### Data on films that contain yttrium: mean nearest-neighbour distance and surface energy

This table gives mean nearest-neighbour distance and surface energy for 7 films that contain yttrium. They were computed in the unnamed code at the PBEsol level.

| crystal | crystal structure | film | mean nearest-neighbour distance (Å) | surface energy (J/m²) |
|---|---|---|---|---|
| YSc2N3(110) | I4/mmm | 9.3 Å | 2.205 | 1.091 |
| Y4InAgHg2(11-20) | R-3m | 5.2 Å | 3.007 | 1.065 |
| YNbN2(11-20) | P6_3/mmc | 6.3 Å | 2.108 | 2.573 |
| ErYCu2(110) | Heusler | 4.8 Å | 2.725 | 1.070 |
| YWO4(010) | Cmmm | 6.9 Å | 2.002 | 0.597 |
| LaYO3(10-10) | R32 | 3.5 Å | 2.160 | 0.716 |
| Y2ScInN4(010) | C2/m | 5.0 Å | 2.175 | 2.426 |

No clear connection between the surface energy and the mean nearest-neighbour distance appears in these data. The mean nearest-neighbour distance is largest for Y4InAgHg2(11-20) (3.007 Å) and smallest for YWO4(010) (2.002 Å). Although their surface energies are close (1.091 J/m² for YSc2N3(110), 1.070 J/m² for ErYCu2(110)), the mean nearest-neighbour distance of YSc2N3(110) is 2.205 Å and that of ErYCu2(110) is 2.725 Å.